The maximum atomic spin moment and density of states near the Fermi level in this table belong to 10 crystals of two elements and result from calculations with LDA (VWN) in FLEUR MaX-R8.1. The crystal structures were relaxed with PBE before these calculations. You do not need a calculation for the mean atomic mass, since the formula already gives it.

\begin{tabular}{lrrrr}
\hline
crystal & structure & max. spin moment of an atom (μB) & mean atomic mass (u) & DOS within 0.2 eV of the Fermi level (states/eV per atom) \\
\hline
ZrCu & CsCl type & 0.000 & 77.4 & 1.4 \\
NiO & rock salt & 0.000 & 37.3 & 1.0 \\
LuRu5 & P6/mmm & 0.000 & 113.4 & 1.9 \\
MnIr & P4/mmm & 1.105 & 123.6 & 1.1 \\
AlCo & R-3m & 1.314 & 43.0 & 0.9 \\
Pr2O3 & P-3m1 & 1.922 & 66.0 & 3.5 \\
MnCu5 & P2/m & 3.233 & 62.1 & 0.5 \\
CrTe & NiAs type & 3.492 & 89.8 & 0.7 \\
MnPd & R-3m & 3.758 & 80.7 & 0.8 \\
MnPd & CsCl type & 3.966 & 80.7 & 0.6 \\
\hline
\end{tabular}

- In general, a larger maximum atomic spin moment goes with a lower density of states near the Fermi level in this table.
- Pr2O3 and NiO go against the tendency. The maximum atomic spin moment of Pr2O3 is larger (1.922 μB, compared with 0.000 μB), and still its density of states near the Fermi level is higher: 3.5 states/eV per atom compared with 1.0 states/eV per atom.
- The mean maximum atomic spin moment is 3.016 μB for the 4 crystals that contain manganese and 1.121 μB for the rest.